**Band gaps of crystals that contain silicon**

For 7 crystals that contain silicon, the table reports band gaps as obtained from calculations with PBEsol. These calculations were carried out in GPAW. Before these calculations, all structures had been relaxed with r2SCAN. The mean atomic mass is not a calculated result. It follows directly from the chemical formula.

\begin{tabular}{lrrr}
\hline
crystal & structure & mean atomic mass (u) & band gap (eV) \\
\hline
LiSiBO4 & I-4 & 15.69 & 6.601 \\
Ti3Si5C8 & P-4 & 23.76 & 0.935 \\
SiGe4C5 & Cm & 37.87 & 0.000 \\
HfSiGeO6 & P2 & 41.69 & 4.451 \\
Si5Ge7 & R3 & 54.07 & 0.303 \\
ZrTiMo2Si4 & Pm & 55.42 & 0.000 \\
HfTiSi3Ge & C2 & 63.87 & 0.000 \\
\hline
\end{tabular}

A mean band gap of 0.312 eV is found for the 3 crystals that contain titanium. The other crystals give a mean of 2.839 eV. The data show a tendency for the band gap and the mean atomic mass to move in opposite directions. A crystal with a larger band gap mostly has a lower mean atomic mass. The trend does not hold for Si5Ge7 relative to SiGe4C5. The band gap is larger for Si5Ge7 (0.303 eV) than for SiGe4C5 (0.000 eV). The mean atomic mass of Si5Ge7 (54.07 u) is nonetheless higher than that of SiGe4C5 (37.87 u).